The table below gives the defect formation energy, maximum shift of a host atom and outward shift of the neighbours of 15 point defects in crystals that contain antimony, all calculated with PBEsol in VASP.

| crystal | crystal structure | defect | defect formation energy (eV) | max. shift of a host atom (Å) | mean outward shift of neighbours (Å) |
|---|---|---|---|---|---|
| La2Sb | I4/mmm | Sb vacancy, cell of 29 atoms | 4.3 | 0.1 | 0.02 |
| Ga8SbAs6P | Pmm2 | Sb-on-As antisite (site 2 of 3), cell of 32 atoms | 0.7 | 0.1 | 0.13 |
| AlGaIn2Sb2As2 | Pmm2 | Al-on-In antisite, cell of 32 atoms | -0.2 | 0.1 | -0.13 |
| InAlSb2 | P-4m2 | Sb-on-In antisite, cell of 32 atoms | 1.5 | 0.1 | 0.14 |
| Al2Ga3SbAs4 | R3m | Sb-on-As antisite (site 4 of 4), cell of 30 atoms | 0.8 | 0.2 | 0.14 |
| Al2SbAs | P-4m2 | Sb-on-As antisite, cell of 32 atoms | 0.6 | 0.2 | 0.15 |
| TiSb2 | I4/mcm | Sb-on-Ti antisite, cell of 24 atoms | 1.6 | 0.2 | 0.10 |
| Sb4Te3Se2S | – | Te-on-Se antisite (6-fold site), sheet, cell of 20 atoms | 0.3 | 0.2 | 0.09 |
| AlInSbP | P-4m2 | P-on-Sb antisite, cell of 32 atoms | -0.6 | 0.2 | -0.20 |
| Ga2SbAs | P3m1 | Sb-on-Ga antisite (next to 1 As and 3 Sb), cell of 36 atoms | 1.8 | 0.3 | 0.25 |
| CdSb2O6 | P-31m | Sb vacancy, cell of 26 atoms | 12.8 | 0.3 | -0.05 |
| CoSbS | P2_13 | S vacancy, cell of 23 atoms | 3.2 | 0.3 | -0.03 |
| NaSnSb | P6_3mc | Sn-on-Na antisite, cell of 24 atoms | 1.1 | 0.4 | -0.06 |
| In2AuSb2 | P-1 | Au-on-In antisite, cell of 30 atoms | 0.2 | 0.4 | -0.09 |
| In3SbP2 | I-4m2 | P vacancy, cell of 29 atoms | 2.3 | 0.7 | -0.34 |

The defect formation energy ranges from -0.6 eV for the P-on-Sb antisite in AlInSbP up to 12.8 eV for the Sb vacancy in CdSb2O6. The maximum shift of a host atom does not follow the defect formation energy in any clear way in this set.

All defects here are neutral, with energies given for exchange of atoms with the pure elements.